Listed below are 14 crystals that contain chlorine together with their formation energy, band gap and volume per atom. These values were obtained from revPBE+D3(BJ) calculations in CP2K 2026.2.

<table>
<tr><th>crystal</th><th>structure</th><th>formation energy (eV/atom)</th><th>band gap (eV)</th><th>volume per atom (Å³)</th></tr>
<tr><td>K3BrCl2</td><td>P-6m2</td><td>-2.1025</td><td>4.6</td><td>33.27</td></tr>
<tr><td>CsLiCl2</td><td>P4/nmm</td><td>-2.0945</td><td>5.5</td><td>28.87</td></tr>
<tr><td>Cs2Li2BrCl3</td><td>P-4m2</td><td>-2.0478</td><td>5.0</td><td>30.24</td></tr>
<tr><td>CsLiBrCl</td><td>P4/nmm</td><td>-2.0072</td><td>4.5</td><td>31.60</td></tr>
<tr><td>Cs2Li2Br3Cl</td><td>P4mm</td><td>-1.9698</td><td>4.5</td><td>32.65</td></tr>
<tr><td>Na3BrCl2</td><td>P-6m2</td><td>-1.9266</td><td>4.1</td><td>23.62</td></tr>
<tr><td>Cs2LiInCl6</td><td>P4/mmm</td><td>-1.7896</td><td>0.7</td><td>29.41</td></tr>
<tr><td>Sr2CN2Cl2</td><td>C2/m</td><td>-1.7300</td><td>4.5</td><td>21.40</td></tr>
<tr><td>Rb2SnPbCl6</td><td>P4/mmm</td><td>-1.5968</td><td>1.3</td><td>35.40</td></tr>
<tr><td>Rb2InAgCl6</td><td>Fm-3m</td><td>-1.5302</td><td>0.9</td><td>28.59</td></tr>
<tr><td>Rb2InAgBrCl5</td><td>I4mm</td><td>-1.5024</td><td>0.8</td><td>29.36</td></tr>
<tr><td>Rb2InAgBr3Cl3</td><td>Fmm2</td><td>-1.4506</td><td>0.5</td><td>30.87</td></tr>
<tr><td>Rb2InAgBr5Cl</td><td>I4mm</td><td>-1.4028</td><td>0.3</td><td>32.45</td></tr>
<tr><td>Zn2GeP2Cl2</td><td>C2</td><td>-0.2828</td><td>0.4</td><td>21.61</td></tr>
</table>

The formation energy ranges from -2.1025 eV/atom for K3BrCl2 to -0.2828 eV/atom for Zn2GeP2Cl2. A tendency is apparent: where the formation energy is higher, the band gap is usually smaller. One exception is Sr2CN2Cl2, compared with Na3BrCl2. Although the formation energy of Sr2CN2Cl2 is higher (-1.7300 eV/atom against -1.9266 eV/atom), its band gap (4.5 eV) is larger than that of Na3BrCl2 (4.1 eV).